### Crystals of space group Cmcm: mean nearest-neighbour distance and entropy at 298 K

This table reports calculated mean nearest-neighbour distance and entropy at 298 K for 10 crystals of space group Cmcm. The calculations were made with PBEsol in VASP.

```
crystal,mean nearest-neighbour distance (Å),entropy at 298 K (J/(K·mol of atoms))
InI,3.21,59
InBr,2.99,56
SrSn,3.18,46
InCl,2.83,52
ScSi,2.58,23
CaSO4,1.63,18
Mg2Cd,3.03,37
HfNi,2.60,37
ZrSi2,2.57,23
HfSi2,2.55,25
```

Among these crystals, the entropy at 298 K reaches its maximum of 59 J/(K·mol of atoms) for InI and its minimum of 18 J/(K·mol of atoms) for CaSO4. Where one crystal has a higher entropy at 298 K than another, its mean nearest-neighbour distance is in most cases larger too. The tendency does not hold for InBr and SrSn. The entropy at 298 K is 56 J/(K·mol of atoms) for InBr and 46 J/(K·mol of atoms) for SrSn, so it is higher for InBr, whereas the mean nearest-neighbour distance of InBr (2.99 Å) is smaller than that of SrSn (3.18 Å). For InCl 52 J/(K·mol of atoms), InBr 56 J/(K·mol of atoms), InI 59 J/(K·mol of atoms), which varies only one element down a group of the periodic table, the entropy at 298 K rises from each member to the next. Of the crystals in the table, 3 contain indium. Their mean entropy at 298 K is 56 J/(K·mol of atoms), compared with 30 J/(K·mol of atoms) for the remaining ones.